Here are 10 films that contain nickel, with their surface energy and mean nearest-neighbour distance as calculated with MACE-MPA-0 using MACE 0.3.16.

```
crystal,crystal structure,film,surface energy (J/m²),mean nearest-neighbour distance (Å)
Co3Ni2Si10(100),C2/m,11.0 Å,1.6,2.30
TiNiSi(010),Pnma,7.3 Å,2.4,2.37
NbNiSi(110),half-Heusler,9.8 Å,2.1,2.40
TiNiSiGe(100),Pmn2_1,7.7 Å,1.4,2.43
ZnAl4Ni(100),I422,6.0 Å,1.0,2.43
MgGaNi2(110),Heusler,4.1 Å,1.0,2.50
GaNi3(111),Cu3Au type,8.1 Å,1.8,2.52
NiSb2(010),Pnnm,9.5 Å,0.6,2.53
Ni3Sn4(110),C2/m,3.9 Å,1.0,2.54
NiBi(10-10),NiAs type,3.6 Å,0.7,2.66
```

NiBi(10-10) tops the list for mean nearest-neighbour distance with 2.66 Å, while Co3Ni2Si10(100) comes last with 2.30 Å. Where the surface energy is higher, the mean nearest-neighbour distance is mostly smaller. Not every pair fits. With a surface energy of 1.8 J/m², GaNi3(111) is ahead of ZnAl4Ni(100) at 1.0 J/m², but its mean nearest-neighbour distance of 2.52 Å is larger than the 2.43 Å of ZnAl4Ni(100).